# Table of calculated ionisation energy, minimum direct gap and surface energy for films with (11-20) faces

This section reports calculated ionisation energy, minimum direct gap and surface energy for 14 films with (11-20) faces. All values were obtained with PBEsol as implemented in GPAW.

```
crystal	crystal structure	film	ionisation energy (eV)	minimum direct gap (eV)	surface energy (J/m²)
LuF3(11-20)	P-3m1	7.7 Å	8.169	6.20	0.5
Li2HCl(11-20)	R-3m	15.0 Å	5.430	3.66	0.3
AgBiS2(11-20)	R-3m	4.1 Å	5.355	2.25	0.2
MgCdSe2(11-20)	P3m1	10.7 Å	5.918	1.85	0.4
HgCdTe2(11-20)	R3m	4.6 Å	5.191	1.62	0.2
Cd2SeS(11-20)	R3m	6.3 Å	5.734	1.59	0.4
Al2InP3(11-20)	P3m1	7.9 Å	5.613	1.51	0.8
ScTlSe2(11-20)	R-3m	7.8 Å	4.799	1.49	0.5
GaP(11-20)	wurtzite	5.8 Å	5.699	1.45	0.8
AlGa2BAs4(11-20)	P3m1	3.8 Å	5.323	1.44	0.5
Sr2PH(11-20)	P3m1	8.8 Å	3.292	1.35	0.6
InN(11-20)	wurtzite	3.5 Å	5.540	1.29	1.2
ZnCdNCl(11-20)	R3m	5.2 Å	5.034	0.97	0.5
BaTlSiH(11-20)	P3m1	4.5 Å	3.564	0.45	0.8
```

The largest minimum direct gap in the table belongs to LuF3(11-20) (6.20 eV), the smallest to BaTlSiH(11-20) (0.45 eV). There is a general tendency for the minimum direct gap to be smaller in crystals with a higher surface energy. Not every pair follows the trend, however. Al2InP3(11-20) has a higher surface energy than ZnCdNCl(11-20), with 0.8 J/m² compared with 0.5 J/m², but its minimum direct gap of 1.51 eV is larger than the 0.97 eV of ZnCdNCl(11-20).